Minimum optical phonon frequency, maximum zone-centre phonon frequency without LO shift and volume per atom of crystals that contain strontium, calculated values

This entry collects the minimum optical phonon frequency, maximum zone-centre phonon frequency without LO shift and volume per atom of 12 crystals that contain strontium. The values are results of PET-OMAD-S calculations performed with UPET 0.3.1.

| crystal | min. optical phonon at Γ (cm⁻¹) | max. phonon at Γ, no LO shift (cm⁻¹) | volume per atom (Å³) |
|---|---|---|---|
| Sr2ScAsO6 (P4/mmm) | -212.8 | 752.9 | 12.3 |
| SrNbO3 (cubic perovskite) | 77.8 | 611.8 | 13.0 |
| SrBiAsO6 (P312) | 108.7 | 630.1 | 14.3 |
| Sr2ZrO4 (I4/mmm) | -41.6 | 588.4 | 15.2 |
| SrZn5 (P6/mmm) | 91.5 | 212.9 | 17.8 |
| SrC2 (P-1) | 210.2 | 1865.1 | 18.9 |
| SrGa3Pt (I4mm) | 76.2 | 203.0 | 20.1 |
| SrZrSi2Ge2 (Imm2) | 32.4 | 420.5 | 20.6 |
| SrAuGe3 (I4mm) | 63.5 | 216.5 | 21.2 |
| SrAl2Ag2 (I4/mmm) | 64.1 | 309.8 | 21.6 |
| SrAlGe (P-6m2) | 35.5 | 355.6 | 24.7 |
| SrP2C (R-3m) | 95.4 | 1265.8 | 29.8 |

At the upper end of the range in volume per atom stands SrP2C, with 29.8 Å³. At the lower end stands Sr2ScAsO6, with 12.3 Å³. For the crystals listed, knowledge of the maximum zone-centre phonon frequency without LO shift gives little indication of the volume per atom. The 4 crystals that contain oxygen have a mean volume per atom of 13.7 Å³, while the remaining crystals have a mean of 21.8 Å³. The table lists phonon frequencies, with imaginary frequencies entered as negative numbers. Any such entry signifies that the structure is not stable as it stands. Whether each of these crystals can actually be prepared is not established by such calculations. Some are known only as theoretical structures.